Here are the lattice parameter a, density and density of states near the Fermi level of 16 crystals of the CsCl type, as obtained from r2SCAN+rVV10 calculations with VASP.

| crystal | a (Å) | density (g/cm³) | DOS within 0.2 eV of the Fermi level (states/eV per atom) |
|---|---|---|---|
| TiRh | 3.087 | 8.51 | 1.39 |
| ScNi | 3.141 | 5.55 | 0.61 |
| YCl | 3.439 | 5.08 | 0.33 |
| TiAu | 3.248 | 11.86 | 0.79 |
| ZrPt | 3.335 | 12.82 | 0.91 |
| HfRu | 3.218 | 13.93 | 0.18 |
| LiAu | 3.082 | 11.57 | 0.22 |
| YTl | 3.768 | 9.11 | 0.64 |
| CdAg | 3.327 | 9.93 | 0.24 |
| CdAu | 3.343 | 13.76 | 0.23 |
| MgCd | 3.451 | 5.52 | 0.31 |
| NbRu | 3.165 | 10.16 | 1.55 |
| LaIn | 3.939 | 6.89 | 0.45 |
| YIn | 3.739 | 6.47 | 0.46 |
| NbPt | 3.227 | 14.24 | 1.44 |
| TiCu | 3.057 | 6.47 | 0.55 |

For this set, knowing the lattice parameter a tells you little about the density of states near the Fermi level. Split the table into the 3 crystals that contain cadmium and the others: the mean density of states near the Fermi level is 0.26 states/eV per atom for the first group and 0.73 states/eV per atom for the second. Of all entries, NbRu has the highest density of states near the Fermi level (1.55 states/eV per atom), while the density of states near the Fermi level of HfRu is lowest (0.18 states/eV per atom). A close match in lattice parameter a does not mean a close density of states near the Fermi level. TiAu and NbPt have 3.248 Å and 3.227 Å, but 0.79 states/eV per atom and 1.44 states/eV per atom.